### Calculated effective hole mass and mean nearest-neighbour distance: crystals of space group I-4m2

The table below lists the effective hole mass and mean nearest-neighbour distance of 14 crystals of space group I-4m2, calculated with PBEsol in Quantum ESPRESSO 7.5.

<table>
<tr><th>crystal</th><th>hole mass (mₑ)</th><th>mean nearest-neighbour distance (Å)</th></tr>
<tr><td>Al2InP3</td><td>0.282</td><td>2.400</td></tr>
<tr><td>BaLiGaP2</td><td>0.253</td><td>2.632</td></tr>
<tr><td>YTaSiGeO8</td><td>2.501</td><td>1.771</td></tr>
<tr><td>AlGa2AsP2</td><td>0.210</td><td>2.381</td></tr>
<tr><td>SnSiO4</td><td>2.753</td><td>1.832</td></tr>
<tr><td>YScP2O8</td><td>2.671</td><td>1.663</td></tr>
<tr><td>ScTaO4</td><td>1.742</td><td>1.983</td></tr>
<tr><td>Be5SeS4</td><td>0.457</td><td>2.112</td></tr>
<tr><td>MgCd4Se5</td><td>0.216</td><td>2.617</td></tr>
<tr><td>Sc2AsPO8</td><td>3.051</td><td>1.717</td></tr>
<tr><td>B8Sb4AsP3</td><td>0.248</td><td>2.065</td></tr>
<tr><td>Al3P2N</td><td>0.368</td><td>2.162</td></tr>
<tr><td>Si9Ge</td><td>0.208</td><td>2.357</td></tr>
<tr><td>ZrSi2SnO8</td><td>2.300</td><td>1.712</td></tr>
</table>

The largest mean nearest-neighbour distance in the table belongs to BaLiGaP2 and the smallest mean nearest-neighbour distance to YScP2O8. The effective hole mass and the mean nearest-neighbour distance tend to move in opposite directions in this table, although not every pair of crystals follows the pattern. Not every pair fits. Take BaLiGaP2 (effective hole mass 0.253 mₑ, mean nearest-neighbour distance 2.632 Å) and Si9Ge (effective hole mass 0.208 mₑ, mean nearest-neighbour distance 2.357 Å): BaLiGaP2 has the larger effective hole mass, yet its mean nearest-neighbour distance is larger.